## Results for point defects in crystals that contain tantalum: change in volume per atom, density of states near the Fermi level and distance to the site's neighbours

Calculations with r2SCAN in the unnamed plane-wave code have given us the change in volume per atom, density of states near the Fermi level and distance to the site's neighbours of 17 point defects in crystals that contain tantalum, which are set out in the table below.

\begin{tabular}{lrrrrr}
\hline
crystal & crystal structure & defect & change in volume (\%) & DOS within 0.4 eV of the Fermi level (states/eV per atom) & mean distance to neighbours (Å) \\
\hline
TaPbS2 & P6\_3/mmc & 25\% Ga & -2.312 & 0.32 & 2.7401 \\
Ta5NbC3 & Cm & 10\% V & -1.572 & 0.29 & 2.0899 \\
TaC & rock salt & 12.5\% Al & -1.566 & 0.29 & 2.1791 \\
TaMoN & P4/nmm & V-doped, cell of 24 atoms & -1.150 & 0.29 & 2.1869 \\
Zr2Ta5C7 & C2/m & V-doped, cell of 28 atoms & -0.953 & 0.31 & 2.2370 \\
Ta2Ni3 & P4/nmm & V-doped, cell of 40 atoms & -0.852 & 0.48 & 2.5194 \\
ZrTaC2 & R-3m & 12.5\% W & -0.552 & 0.27 & 2.2247 \\
Zr5TaGe4 & P4/m & Si-doped, cell of 30 atoms & -0.339 & 0.60 & 2.7644 \\
TaCo3 & Cu3Au type & Nb-doped, cell of 32 atoms & 0.019 & 0.83 & 2.5460 \\
TaWO4 & P-42\_1m & N-doped, cell of 24 atoms & 0.130 & 0.34 & 2.0054 \\
Ta2SiGe & Pmm2 & Ga-doped, cell of 32 atoms & 0.199 & 0.35 & 2.8858 \\
TaW2 & Fmmm & 6.25\% Nb, −1.2\% biaxial strain in the (001) plane & 0.214 & 0.51 & 2.9582 \\
TaNb4N5 & P-6m2 & 5\% C & 0.238 & 0.20 & 2.2256 \\
TaWMo & I4mm & 20\% Nb & 0.728 & 0.48 & 2.9710 \\
Ta2NbN3 & P3 & Sb-doped, cell of 36 atoms & 1.097 & 0.12 & 2.2007 \\
Ba3TiTa2O9 & P-3m1 & Cl-doped, cell of 45 atoms & 2.744 & 0.27 & 2.4078 \\
Ta3Nb3C2N4 & Cm & 25\% Si & 4.410 & 0.35 & 2.3714 \\
\hline
\end{tabular}

Looking across the table, the density of states near the Fermi level and the distance to the site's neighbours mostly move together, so that a higher density of states near the Fermi level usually comes with a larger distance to the site's neighbours. The comparison between N-doped TaWO4 and Cl-doped Ba3TiTa2O9 runs the other way. Although the density of states near the Fermi level of N-doped TaWO4 is higher, at 0.34 states/eV per atom against 0.27 states/eV per atom, its distance to the site's neighbours is smaller, at 2.0054 Å against 2.4078 Å. Among these crystals, TaWMo with 20% Nb has the largest distance to the site's neighbours, at 2.9710 Å, while N-doped TaWO4 has the smallest, at 2.0054 Å. Taking the mean distance to the site's neighbours separately, we obtain 2.2204 Å for the 5 crystals that contain carbon and 2.5343 Å for all others.